Calculations with PBEsol in the unnamed plane-wave code gave the volume per atom, longitudinal speed of sound, Debye temperature and density of 14 crystals of space group P-6m2, which are listed in the table. Whether every crystal listed here can be synthesised was not established by the calculations. Some are known only as hypothetical structures.

```json
[
  {"crystal": "LaYAl6", "volume per atom (Å³)": 20.440, "longitudinal speed of sound (km/s)": 5.7, "elastic Debye temperature (K)": 403, "density (g/cm³)": 4.0},
  {"crystal": "La2HS2F", "volume per atom (Å³)": 18.176, "longitudinal speed of sound (km/s)": 5.4, "elastic Debye temperature (K)": 386, "density (g/cm³)": 5.5},
  {"crystal": "Ta2P3", "volume per atom (Å³)": 16.405, "longitudinal speed of sound (km/s)": 5.5, "elastic Debye temperature (K)": 399, "density (g/cm³)": 9.2},
  {"crystal": "TiTaSi2", "volume per atom (Å³)": 15.118, "longitudinal speed of sound (km/s)": 5.7, "elastic Debye temperature (K)": 391, "density (g/cm³)": 7.8},
  {"crystal": "TiRuWC", "volume per atom (Å³)": 12.424, "longitudinal speed of sound (km/s)": 6.1, "elastic Debye temperature (K)": 446, "density (g/cm³)": 11.5},
  {"crystal": "Sc3AlN4", "volume per atom (Å³)": 12.383, "longitudinal speed of sound (km/s)": 8.7, "elastic Debye temperature (K)": 654, "density (g/cm³)": 3.7},
  {"crystal": "TaCo6W", "volume per atom (Å³)": 11.326, "longitudinal speed of sound (km/s)": 6.1, "elastic Debye temperature (K)": 497, "density (g/cm³)": 13.2},
  {"crystal": "TaNb2CN2", "volume per atom (Å³)": 10.837, "longitudinal speed of sound (km/s)": 7.6, "elastic Debye temperature (K)": 665, "density (g/cm³)": 10.4},
  {"crystal": "TiNb2CN2", "volume per atom (Å³)": 10.504, "longitudinal speed of sound (km/s)": 8.5, "elastic Debye temperature (K)": 729, "density (g/cm³)": 7.2},
  {"crystal": "HfNb2VN4", "volume per atom (Å³)": 10.173, "longitudinal speed of sound (km/s)": 7.7, "elastic Debye temperature (K)": 670, "density (g/cm³)": 9.6},
  {"crystal": "W3MoN4", "volume per atom (Å³)": 10.025, "longitudinal speed of sound (km/s)": 6.5, "elastic Debye temperature (K)": 527, "density (g/cm³)": 14.6},
  {"crystal": "TiTaN2", "volume per atom (Å³)": 9.896, "longitudinal speed of sound (km/s)": 7.2, "elastic Debye temperature (K)": 631, "density (g/cm³)": 10.8},
  {"crystal": "Ta3V2N5", "volume per atom (Å³)": 9.797, "longitudinal speed of sound (km/s)": 7.6, "elastic Debye temperature (K)": 704, "density (g/cm³)": 12.1},
  {"crystal": "CrMo3N4", "volume per atom (Å³)": 9.329, "longitudinal speed of sound (km/s)": 8.8, "elastic Debye temperature (K)": 796, "density (g/cm³)": 8.8}
]
```

Across the table, the longitudinal speed of sound ranged from 5.4 km/s for La2HS2F to 8.8 km/s for CrMo3N4. Crystals with a higher Debye temperature mostly had a higher longitudinal speed of sound as well. Against this, Ta3V2N5 had a higher Debye temperature than Sc3AlN4 (704 K and 654 K), while its longitudinal speed of sound was lower (7.6 km/s and 8.7 km/s). The 8 crystals that contain nitrogen had a mean longitudinal speed of sound of 7.8 km/s. The others had a mean of 5.8 km/s.